Computed minimum direct gap, electron affinity, surface energy and mean nearest-neighbour distance of films with (111) faces

The table lists the minimum direct gap, electron affinity, surface energy and mean nearest-neighbour distance of 12 films with (111) faces, calculated at the r2SCAN level with GPAW.

\begin{tabular}{lrrrrrr}
\hline
crystal & crystal structure & film & minimum direct gap (eV) & electron affinity (eV) & surface energy (J/m²) & mean nearest-neighbour distance (Å) \\
\hline
Cu2O(111) & Pn-3m & 9.8 Å & 0.70 & 4.1 & 0.958 & 1.844 \\
Mg2Si(111) & antifluorite & 3.7 Å & 1.40 & 2.5 & 0.711 & 2.698 \\
Mg2Ge(111) & antifluorite & 14.7 Å & 1.29 & 2.6 & 0.651 & 2.733 \\
CdF2(111) & fluorite & 12.5 Å & 4.13 & 4.7 & 0.464 & 2.333 \\
Ba2Si(111) & antifluorite & 4.6 Å & 0.94 & 1.7 & 0.339 & 3.507 \\
Na2S(111) & antifluorite & 3.8 Å & 2.85 & 1.3 & 0.305 & 2.804 \\
K2S(111) & antifluorite & 4.2 Å & 2.50 & 0.9 & 0.204 & 3.200 \\
CaCl2(111) & fluorite & 7.6 Å & 5.86 & 1.9 & 0.200 & 2.899 \\
Rb2S(111) & antifluorite & 13.6 Å & 2.39 & 0.8 & 0.174 & 3.361 \\
K2Te(111) & antifluorite & 19.0 Å & 2.61 & 1.1 & 0.160 & 3.523 \\
Rb2SnCl6(111) & Fm-3m & 11.7 Å & 3.26 & 4.0 & 0.082 & 2.680 \\
Cs2TeCl6(111) & Fm-3m & 18.1 Å & 3.01 & 3.3 & 0.076 & 2.801 \\
\hline
\end{tabular}

Crystals with a larger electron affinity tend to have a smaller mean nearest-neighbour distance. A counterexample is given by Ba2Si(111) and K2S(111). With an electron affinity of 1.7 eV, Ba2Si(111) exceeds K2S(111) (0.9 eV) in this respect, but its mean nearest-neighbour distance, 3.507 Å, is larger than the 3.200 Å found for K2S(111).